Calculated change in volume per atom, gap between filled and empty levels and distance to the site's neighbours of carbon-doped crystals that contain nitrogen

Here are 13 carbon-doped crystals that contain nitrogen with their change in volume per atom, gap between filled and empty levels and distance to the site's neighbours, all calculated with PBE in GPAW.

| crystal | crystal structure | defect | change in volume (%) | gap between filled and empty levels (eV) | mean distance to neighbours (Å) |
|---|---|---|---|---|---|
| H4NF | P6_3mc | C-doped, cell of 36 atoms | 7.4 | 1.86 | 1.232 |
| NaH2N | Fddd | C-doped, cell of 32 atoms | 1.9 | 1.36 | 1.120 |
| Si2GeN4 | I-42d | C-doped, cell of 28 atoms | 1.1 | 0.89 | 1.865 |
| Si3N4 | I-43d | C-doped, cell of 28 atoms | 1.2 | 0.88 | 1.834 |
| BaSi6N8 | Imm2 | C-doped, cell of 30 atoms | 0.9 | 0.65 | 1.777 |
| Si5GeN8 | Pm | C-doped, cell of 42 atoms | 0.8 | 0.63 | 1.837 |
| AlN | wurtzite | C-doped, cell of 36 atoms | 1.0 | 0.23 | 1.970 |
| ScAl5N6 | R3 | C-doped, cell of 24 atoms | 1.1 | 0.00 | 2.042 |
| ZnGeN2 | R3m | C-doped, cell of 28 atoms | -0.2 | 0.00 | 1.990 |
| Ge5SnN8 | R-3m | C-doped, cell of 28 atoms | 0.9 | 0.00 | 2.065 |
| BN | wurtzite | C-doped, cell of 36 atoms | 0.8 | 0.00 | 1.585 |
| Si3Ge3N8 | Imm2 | C-doped, cell of 28 atoms | 1.0 | 0.00 | 1.958 |
| SiGe5N8 | R-3m | C-doped, cell of 28 atoms | 1.0 | 0.00 | 1.985 |

Crystals with a larger gap between filled and empty levels mostly have a smaller distance to the site's neighbours, though not without exception. Compare C-doped Si2GeN4 with C-doped BN. The gap between filled and empty levels is 0.89 eV for C-doped Si2GeN4 and 0.00 eV for C-doped BN. The distance to the site's neighbours is 1.865 Å and 1.585 Å. So C-doped Si2GeN4 has the larger gap between filled and empty levels and yet the larger distance to the site's neighbours.